Below are the maximum zone-centre phonon frequency without LO shift, density, volume per atom and minimum optical phonon frequency of 9 crystals of space group P3m1, each obtained from a rev-vdW-DF2 calculation in CP2K.

| crystal | max. phonon at Γ, no LO shift (cm⁻¹) | density (g/cm³) | volume per atom (Å³) | min. optical phonon at Γ (cm⁻¹) |
|---|---|---|---|---|
| Ti2Se3S | 349 | 4.7 | 21.51 | 33.2 |
| NbMoSe3S | 376 | 6.1 | 20.84 | 23.0 |
| SiGe3 | 382 | 4.4 | 23.06 | 47.2 |
| WMoTe3Se | 304 | 8.1 | 25.22 | 20.7 |
| GePbC2 | 569 | 8.1 | 15.53 | 52.0 |
| TiSeS | 353 | 4.3 | 20.41 | 126.1 |
| K2Pb2SbP | 232 | 5.0 | 35.56 | 30.5 |
| TaPtSnS6 | 361 | 6.2 | 20.38 | 23.1 |
| WMoSe2S2 | 433 | 7.2 | 19.31 | 20.5 |

A larger volume per atom mostly goes with a lower maximum zone-centre phonon frequency without LO shift in this table. Compare SiGe3 and TiSeS: volume per atom 23.06 Å³ against 20.41 Å³, maximum zone-centre phonon frequency without LO shift 382 cm⁻¹ against 353 cm⁻¹. Despite the larger volume per atom, SiGe3 has the higher maximum zone-centre phonon frequency without LO shift. Not all crystals here are known to be makeable. Some exist only as calculated structures.